**Computed surface energy and mean nearest-neighbour distance for films with (100) faces that contain nitrogen**

Using the unnamed code, r2SCAN calculations were carried out for 14 films with (100) faces that contain nitrogen. The table holds their calculated surface energy and mean nearest-neighbour distance.

```
crystal	crystal structure	film	surface energy (J/m²)	mean nearest-neighbour distance (Å)
Ga5AsP3N(100)	Imm2	5.6 Å	0.92	2.2285
Y2ScInN4(100)	I-4m2	4.8 Å	0.96	2.2216
Sc3GaN4(100)	I4/mmm	6.7 Å	1.22	2.1566
Sc5AlN6(100)	C2/m	13.2 Å	1.23	2.1497
CaPdBN(100)	P4/nmm	13.1 Å	1.34	1.8308
Mg2SbN3(100)	Cmc2_1	5.1 Å	1.43	1.9885
Hf4N3(100)	I4/mmm	6.7 Å	1.69	2.1986
Hf2N2O(100)	C2/m	11.1 Å	1.80	2.0784
Ti2N(100)	I4_1/amd	10.3 Å	2.04	2.0378
ZrHfN(100)	Cmmm	7.5 Å	2.25	2.2121
Sc3Al2N5(100)	C2/m	3.5 Å	2.25	1.9824
Zr2N(100)	rutile	10.7 Å	2.53	2.2285
YAl2N3(100)	P2_1/m	16.7 Å	3.14	1.9910
NbW2CN2(100)	C2	12.1 Å	3.18	2.1250
```

Across the table, the surface energy ranged from 0.92 J/m² for Ga5AsP3N(100) to 3.18 J/m² for NbW2CN2(100). Across the entries, the surface energy and the mean nearest-neighbour distance varied without a clear pattern between them.